Table of density, volume per atom and formation energy for crystals that contain iron

Below are the density, volume per atom and formation energy of 16 crystals that contain iron. They were calculated with PET-OMat-S. The program was UPET 0.3.1. The mean atomic mass is not a result of the calculations. It follows from the formula of each crystal.

| crystal | structure | density (g/cm³) | volume per atom (Å³) | formation energy (eV/atom) | mean atomic mass (u) |
|---|---|---|---|---|---|
| FeCoNi6 | R-3m | 8.8 | 11.02 | 0.07 | 58.4 |
| FeCo2Pd | Pmmm | 9.4 | 12.33 | 0.05 | 70.0 |
| Fe2CoPd | Cmcm | 9.0 | 12.76 | 0.04 | 69.3 |
| Fe6PdPt | P4/mmm | 10.2 | 12.98 | −0.01 | 79.6 |
| FeNi | P4/nmm | 8.5 | 11.20 | −0.02 | 57.3 |
| FeNi | P4mm | 8.5 | 11.21 | −0.03 | 57.3 |
| Fe2CoPd5 | P4/mmm | 10.3 | 14.11 | −0.07 | 87.8 |
| Fe3NiN | Pm-3m | 7.5 | 10.71 | −0.07 | 48.0 |
| FeNi9Pt2 | P4/mmm | 11.5 | 11.75 | −0.07 | 81.2 |
| MnFe2Ni4Pt | Pmm2 | 10.3 | 12.07 | −0.10 | 74.6 |
| YZrFe4 | F-43m | 7.4 | 15.11 | −0.15 | 67.3 |
| MnFe3Ni7Pt5 | P2 | 13.0 | 12.81 | −0.19 | 100.5 |
| FeNiB2 | Amm2 | 7.1 | 7.95 | −0.30 | 34.0 |
| AlFeCo2 | Cmmm | 7.2 | 11.60 | −0.34 | 50.2 |
| Fe4Si3Ge | R3 | 6.9 | 11.37 | −0.38 | 47.5 |
| GaIn2FeS6 | P-6m2 | 4.4 | 20.82 | −0.41 | 54.8 |

MnFe3Ni7Pt5 has the highest density in the table, at 13.0 g/cm³. GaIn2FeS6 has the lowest, at 4.4 g/cm³. The table shows a tendency. The density mostly grows with the mean atomic mass. Compare YZrFe4 with FeNi (P4/nmm). The mean atomic mass is higher for YZrFe4 (67.3 u against 57.3 u). The density is lower for YZrFe4 (7.4 g/cm³ against 8.5 g/cm³). This runs against the tendency. Why is YZrFe4 the less dense crystal? Its atoms are heavier than those of FeNi (P4/nmm). But they also occupy more space, with 15.11 Å³ per atom against 11.20 Å³. Density equals mean atomic mass over volume per atom. The larger volume outweighs the larger mass. The comparison of GaIn2FeS6 with Fe3NiN also runs against the tendency. The mean atomic mass is 54.8 u for GaIn2FeS6 and 48.0 u for Fe3NiN, so it is higher for GaIn2FeS6. The density is 4.4 g/cm³ for GaIn2FeS6 and 7.5 g/cm³ for Fe3NiN, so it is lower for GaIn2FeS6. GaIn2FeS6 is less dense than Fe3NiN, although its atoms are heavier. The reason is the space they occupy. The volume per atom of GaIn2FeS6 is 20.82 Å³, against 10.71 Å³ for Fe3NiN. Since density is mean atomic mass over volume per atom, this explains the difference.